**Crystals that contain copper: density and mean nearest-neighbour distance**

Using PET-OMat-S in UPET, we calculated the density and mean nearest-neighbour distance of 8 crystals that contain copper, and the results are listed below. For mean atomic mass, the formula is all that is needed, so this column is not a calculated property.

\begin{tabular}{lrrr}
\hline
crystal & mean atomic mass (u) & density (g/cm³) & mean nearest-neighbour distance (Å) \\
\hline
CoNi2Cu (I-4m2) & 60.0 & 9.03 & 2.4836 \\
CuAg2Br2Cl (P3m1) & 79.1 & 5.97 & 2.7601 \\
CoCu (P3m1) & 61.2 & 8.97 & 2.4776 \\
InCu2 (P6\_3/mmc) & 80.6 & 8.71 & 2.6096 \\
AlCuS2 (R-3m) & 38.7 & 3.40 & 2.2156 \\
Cu3P (ReO3 type) & 55.4 & 4.44 & 2.1796 \\
AlInCuAuTe4 (I-4) & 114.1 & 6.09 & 2.6723 \\
Cu7Si (Fm-3m) & 59.1 & 8.30 & 2.5575 \\
\hline
\end{tabular}

The table spans mean nearest-neighbour distance values from 2.1796 Å for Cu3P up to 2.7601 Å for CuAg2Br2Cl. In most cases, the crystals with a higher mean atomic mass also show a larger mean nearest-neighbour distance. Exceptions exist. Take CoCu: its mean atomic mass, 61.2 u, is higher than that of Cu7Si, 59.1 u. Yet its mean nearest-neighbour distance, 2.4776 Å, is smaller than that of Cu7Si, 2.5575 Å.